Using VASP 6.6.1 at the r2SCAN level, we obtain the substitution energy and change in volume per atom for 14 phosphorus-doped crystals. The table below summarizes them.

```
crystal	crystal structure	defect	substitution energy (eV)	change in volume (%)
ScS	rock salt	P-doped, cell of 32 atoms	0.41	0.426
Hg4Se3S	P3m1	P-doped, cell of 32 atoms	1.23	-0.482
Ca3CdO4	Cmmm	P-doped, cell of 32 atoms	7.23	4.835
TiSi4C5	R3m	P-doped, cell of 40 atoms	1.07	-0.395
ZrSn3S8	R-3m	P-doped, cell of 24 atoms	2.08	1.300
TiSn3Se4S4	Cm	P-doped, cell of 24 atoms	2.16	4.780
Si3Ge	P-6m2	P-doped, cell of 32 atoms	0.28	-0.528
RuO2	P4_2/mnm	P-doped, cell of 24 atoms	3.67	4.427
Mg8SiGe3	Pm-3m	P-doped, cell of 24 atoms	-0.35	-1.328
TaNbC2	R-3m	P-doped, cell of 28 atoms	1.60	3.357
AgSbS	Pnma	P-doped, cell of 24 atoms	1.06	-0.498
GaAgTe2	I-42d	P-doped, cell of 32 atoms	2.55	0.709
VC	rock salt	P-doped, cell of 32 atoms	1.49	3.482
PaSO	half-Heusler	P-doped, cell of 24 atoms	1.40	0.469
```

As a rule, though not without exception, the crystals with the higher substitution energy also show the larger change in volume per atom. P-doped GaAgTe2 and P-doped VC depart from the trend. With a substitution energy of 2.55 eV, P-doped GaAgTe2 exceeds P-doped VC (1.49 eV), yet the change in volume per atom of P-doped GaAgTe2, 0.709 %, is smaller than that of P-doped VC, 3.482 %. P-doped Hg4Se3S and P-doped ScS form a further exception. P-doped Hg4Se3S has the higher substitution energy (1.23 eV against 0.41 eV), but its change in volume per atom of -0.482 % is smaller than the 0.426 % of P-doped ScS. The mean change in volume per atom is -0.750 % among the 3 crystals that contain silicon and 2.073 % among the others. Among these crystals, P-doped Ca3CdO4 has the largest change in volume per atom, 4.835 %, and P-doped Mg8SiGe3 the smallest, -1.328 %. Each defect is neutral, and its energy counts atoms as exchanged with the pure elements.